Below are the minimum optical phonon frequency, volume per atom and maximum zone-centre phonon frequency without LO shift of 8 crystals of four elements. Every value was computed with PET-OMAD-S using UPET 0.3.1.

```
crystal	structure	min. optical phonon at Γ (cm⁻¹)	volume per atom (Å³)	max. phonon at Γ, no LO shift (cm⁻¹)
Ba2VInO6	P4/mmm	-420.6	13.5	735
TiSiGe2N4	I-4	-247.0	12.9	826
YScGaN3	Imm2	-161.5	11.7	579
SrCaTi2O6	P4/mmm	-127.4	11.5	818
Sc3Al3Ga2As8	Cmm2	31.8	24.6	361
SrZrAl2Ge2	Imm2	34.8	20.7	435
Al4Ga4SbAs7	Pm	44.9	23.5	363
ZnCd3SeS3	R3m	48.8	24.0	285
```

Crystals with a higher minimum optical phonon frequency mostly show a lower maximum zone-centre phonon frequency without LO shift, with some exceptions. One exception is TiSiGe2N4 against Ba2VInO6: TiSiGe2N4 has the higher minimum optical phonon frequency (−247.0 cm⁻¹ against −420.6 cm⁻¹), yet its maximum zone-centre phonon frequency without LO shift is higher, at 826 cm⁻¹ compared with 735 cm⁻¹. ZnCd3SeS3 has the highest minimum optical phonon frequency in the table, at 48.8 cm⁻¹, while Ba2VInO6 has the lowest minimum optical phonon frequency, at −420.6 cm⁻¹.

Negative values in the phonon table stand for imaginary frequencies, which means the structure is not stable in this form. It should be kept in mind that this sort of calculation does not establish whether the crystals can be made, and some are purely hypothetical.